**Crystals of three elements: mean nearest-neighbour distance and density**

We calculated mean nearest-neighbour distance and density for 9 crystals of three elements with MACE-MPA-0, using MACE. The table gives the results.

```
crystal,structure,mean nearest-neighbour distance (Å),density (g/cm³)
HfCu3Sb2,P4mm,2.70,9.19
Gd3SbC,Pm-3m,2.68,8.27
TiNiSn,half-Heusler,2.58,7.11
KCu4S3,P4/mmm,2.46,4.52
ZrTi3S8,C222,2.41,3.22
MgZn2O3,P-3m1,2.15,5.62
MnZnO2,P-6m2,2.08,4.97
Y3Si6N11,P4bm,1.82,4.05
SiGeO4,P-3m1,1.66,2.38
```

Of the crystals listed, HfCu3Sb2 has the largest mean nearest-neighbour distance (2.70 Å) and SiGeO4 the smallest mean nearest-neighbour distance (1.66 Å). In most cases, the mean nearest-neighbour distance increases as the density does. One exception is MgZn2O3 compared with KCu4S3: its density is higher (5.62 g/cm³ against 4.52 g/cm³), but its mean nearest-neighbour distance is smaller (2.15 Å against 2.46 Å).